### Calculated density of states near the Fermi level, magnetocrystalline anisotropy energy, net spin moment per atom and orbital moment of the most magnetic element of crystals that contain cobalt

The table lists the density of states near the Fermi level, magnetocrystalline anisotropy energy, net spin moment per atom and orbital moment of the most magnetic element of 11 crystals that contain cobalt, calculated with PBEsol in GPAW 26.7.0.

```
crystal,DOS within 0.2 eV of the Fermi level (states/eV per atom),"magnetic anisotropy, positive for an easy axis (meV/atom)",net moment per atom (μB),orbital moment of the most magnetic element (μB)
Co2PdPt (Pmmm),1.156,0.42,1.12,0.091
Mn2Al3Co (P4/mmm),0.466,0.11,0.75,0.043
CoNi2 (CdI2 type),1.162,0.10,0.99,0.083
CoNi (WC type),1.016,0.09,1.15,0.076
CoPd (Pmma),1.083,0.00,1.13,0.105
Mn2AlCo4Ge (P4/mmm),0.402,0.00,1.13,0.026
Sc2GaCo (P4/mmm),0.514,0.00,0.14,0.041
MnCo (CsCl type),0.903,0.00,1.99,0.027
GaFe3Co4 (P4/mmm),0.530,-0.01,1.78,0.068
In2Fe4Co (R-3m),0.659,-0.02,1.44,0.070
MnFe3Co2 (P-3m1),0.969,-0.02,2.07,0.062
```

The highest orbital moment of the most magnetic element in the table belongs to CoPd, the lowest orbital moment of the most magnetic element to Mn2AlCo4Ge. Crystals with a higher density of states near the Fermi level tend to have a higher orbital moment of the most magnetic element as well, though not without exception. CoNi2 and CoPd go against this tendency: CoNi2 has the higher density of states near the Fermi level of the two (1.162 states/eV per atom against 1.083 states/eV per atom), yet its orbital moment of the most magnetic element, 0.083 μB, is lower than that of CoPd, 0.105 μB.